### Results for crystals that contain calcium: heat capacity at 300 K, band gap and linear thermal expansion coefficient at 300 K

Below are 6 crystals that contain calcium. Their heat capacity at 300 K, band gap and linear thermal expansion coefficient at 300 K come from PBEsol calculations run in VASP 6.6.1.

```
crystal      structure  isobaric heat capacity at 300 K (J/(K·mol of atoms))  band gap (eV)  linear thermal expansion at 300 K (×10⁻⁶/K)
CaLa            P4/mmm                                                  25.7          0.000                                          6.8
CaPb3S4          Pm-3m                                                  24.7          0.189                                         16.8
CaGaSnH           P3m1                                                  20.6          0.211                                         17.1
Ca2Mg3CdSb4         Cm                                                  24.2          0.560                                         14.2
SrCa3Br2N2          Pm                                                  23.3          2.108                                         16.5
CaWO4           I4_1/a                                                  19.1          3.995                                         10.7
```

Sorting by band gap roughly sorts by heat capacity at 300 K as well, but in the opposite direction. Ca2Mg3CdSb4 and CaGaSnH go the other way. Although the band gap of Ca2Mg3CdSb4 is larger (0.560 eV versus 0.211 eV), its heat capacity at 300 K of 24.2 J/(K·mol of atoms) is higher than the 20.6 J/(K·mol of atoms) found for CaGaSnH. No crystal here has a band gap above that of CaWO4, which is 3.995 eV, and none has one below that of CaLa, which is 0.000 eV.